This table lists the maximum atomic spin moment and gap between filled and empty levels of 7 point defects in crystals that contain nitrogen. All values were calculated with SCAN in GPAW. The structures used here are not relaxed with the same method. They were relaxed earlier with PBEsol.

```
crystal,crystal structure,defect,max. spin moment of an atom (μB),gap between filled and empty levels (eV)
Si3Ge3N8,P-6,12.5% C,0.254,0.77
Si2GeN4,Pm,12.5% C,0.246,0.73
Si5GeN8,I-4,"Si vacancy (site 2 of 2), cell of 27 atoms",0.261,0.39
GaAlN2,P3m1,"Ga vacancy (site 2 of 2), cell of 31 atoms",0.283,0.22
Y2Nb2SeSN4,P-6m2,25% C,0.198,0.03
Li3N,P6_3/mmc,"H interstitial, cell of 25 atoms",0.086,0.00
GaN,wurtzite,"Mn-doped, cell of 36 atoms",3.588,0.00
```

Of the crystals in the table, 3 contain germanium. Their gap between filled and empty levels averages 0.63 eV, while the other crystals average 0.06 eV. Sorting by gap between filled and empty levels does not put the crystals in any recognisable order of maximum atomic spin moment.